The table gives the densities of states near the Fermi level calculated for 14 crystals that contain indium. The calculations were performed with VASP at the SCAN level. The crystal structures had been relaxed beforehand with PBE. Unlike the other columns, the mean atomic mass is determined by the composition alone and was not calculated.

| crystal | mean atomic mass (u) | DOS within 0.2 eV of the Fermi level (states/eV per atom) |
|---|---|---|
| Ti2InC (P6_3/mmc) | 55.6 | 0.29 |
| TiIn3N4 (Pm-3m) | 56.0 | 0.41 |
| InGeSbS4 (I-4m2) | 62.5 | 0.11 |
| Ga2In2SbN3 (P1) | 66.6 | 0.19 |
| Sc2In (P6_3/mmc) | 68.2 | 1.27 |
| In2BSbP2 (I4mm) | 70.7 | 0.55 |
| In2BAs3 (P3m1) | 77.5 | 0.06 |
| In2Fe3 (R-3m) | 79.4 | 0.82 |
| BaIn4Si3 (P4/mmm) | 85.1 | 0.43 |
| InCuAgSn (Pm) | 101.2 | 0.34 |
| InPd5As (P4/mmm) | 103.1 | 0.17 |
| InTlAsBr (Fmmm) | 118.5 | 0.11 |
| In2Pb (cubic Laves) | 145.6 | 0.48 |
| GaInBi2 (P3m1) | 150.6 | 0.11 |

- Of all entries, Sc2In shows the highest density of states near the Fermi level (1.27 states/eV per atom) and In2BAs3 the lowest (0.06 states/eV per atom).
- No consistent trend linking the mean atomic mass to the density of states near the Fermi level can be identified from the values listed.
- The mean density of states near the Fermi level amounts to 0.11 states/eV per atom for the 3 crystals that contain arsenic and to 0.45 states/eV per atom for the others.